**Crystals of space group I-42m: lattice parameter c, minimum direct gap and volume per atom**

Ran 8 crystals of space group I-42m in VASP 6.6.1 with PBE0. The table lists the resulting lattice parameter c, minimum direct gap and volume per atom. Mean atomic mass was taken from the chemical formula. No calculation involved.

```
crystal      c (Å)  mean atomic mass (u)  minimum direct gap (eV)  volume per atom (Å³)
In4GeSb2Se  12.757                   107                      0.8                  32.2
Ga4GeSb2Se  11.928                    84                      1.2                  26.4
NaMg2AlSe4  10.818                    52                      4.2                  26.4
LiMg2AlSe4  11.294                    50                      4.5                  24.7
Mg2GaAgS4   10.762                    44                      4.0                  22.1
Mg2ScCuS4   11.367                    36                      4.2                  22.0
Mg2AlCuS4   10.893                    33                      4.2                  20.6
LiMg2GaS4   10.765                    32                      5.1                  21.4
```

Where the mean atomic mass is higher, the volume per atom is mostly larger as well. Mg2AlCuS4 is an exception with respect to LiMg2GaS4. Its mean atomic mass is higher (33 u against 32 u), but its volume per atom is smaller (20.6 Å³ against 21.4 Å³). In4GeSb2Se has the largest volume per atom in the table, 32.2 Å³. Mg2AlCuS4 has the smallest, 20.6 Å³.